# Minimum optical phonon frequency, elastic constant C13 and elastic constant C33 of crystals of space group R3m

The minimum optical phonon frequency, elastic constant C13 and elastic constant C33 of 10 crystals of space group R3m were calculated with MACE-MPA-0 in MACE and are listed below.

```
crystal       min. optical phonon at Γ (cm⁻¹)  C13 (GPa)  C33 (GPa)
GaCuO2                                  84.36         64       89.7
AlIn3SbN3                               79.00         76      178.0
Co2Ni2IrSi10                            50.66        139      283.1
Al3Ga2As3P2                             50.01         46      151.0
Al3B2Sb2As3                             44.45         52      151.7
Zn3Be2Se4S                              43.11         35      136.9
Zn6CuO7                                 36.09         86      203.8
Mg3Cd2Se2S3                             31.88         32       80.3
SrCu3AuSb2                              31.09         46       82.5
HgPbTeS                                 10.17         17       40.9
```

The elastic constant C13 tends to be higher where the minimum optical phonon frequency is higher. Al3Ga2As3P2 and Zn6CuO7 go against this. Al3Ga2As3P2 has the higher minimum optical phonon frequency (50.01 cm⁻¹ against 36.09 cm⁻¹), yet its elastic constant C13 is lower: 46 GPa against 86 GPa. Though Co2Ni2IrSi10 and Al3Ga2As3P2 differ little in minimum optical phonon frequency (50.66 cm⁻¹ against 50.01 cm⁻¹), their elastic constants C13 differ clearly (139 GPa against 46 GPa). Average minimum optical phonon frequency of the 3 crystals that contain sulfur: 28.39 cm⁻¹. Of the others: 53.67 cm⁻¹. GaCuO2 has the highest minimum optical phonon frequency in the table, 84.36 cm⁻¹, and HgPbTeS the lowest, 10.17 cm⁻¹.